The table below lists the gap between filled and empty levels, defect formation energy and maximum shift of a host atom of 10 point defects in crystals that contain mercury, all calculated with PBEsol in GPAW 26.7.0.

```
crystal,crystal structure,defect,gap between filled and empty levels (eV),defect formation energy (eV),max. shift of a host atom (Å)
Cd5HgS6,Cm,"Cd vacancy (site 1 of 5), cell of 23 atoms",0.00,3.8,0.13
Zn2HgSeS2,P3m1,"Zn vacancy (site 1 of 4), cell of 35 atoms",0.00,3.0,0.63
Cu6Hg3As4S12,R3,"As vacancy (site 2 of 2), cell of 24 atoms",0.00,1.6,0.24
ZnHgSeS,R3m,"S vacancy, cell of 27 atoms",1.31,1.4,0.66
Zn2HgTe2Se,P3m1,"Te vacancy (next to 3 Hg and 1 Zn), cell of 23 atoms",0.24,1.2,0.72
Cd4Hg2SeS5,P3m1,"Ne interstitial, cell of 37 atoms",0.02,0.7,0.18
CdHgTeS,R3m,"Cd interstitial, cell of 29 atoms",0.32,0.7,1.63
CdHgSnS4,I-4,"Sn-on-Hg antisite, cell of 35 atoms",0.56,0.4,0.19
ZnCdHg2S4,Amm2,"Li interstitial, cell of 33 atoms",0.00,-0.7,0.11
HgCdSe2,P-4m2,"F interstitial, cell of 33 atoms",0.00,-1.5,0.29
```

For these crystals, the defect formation energy does not follow the gap between filled and empty levels in any obvious way. The highest defect formation energy we found belongs to the Cd vacancy in Cd5HgS6, at 3.8 eV. The lowest belongs to the F interstitial in HgCdSe2, at −1.5 eV.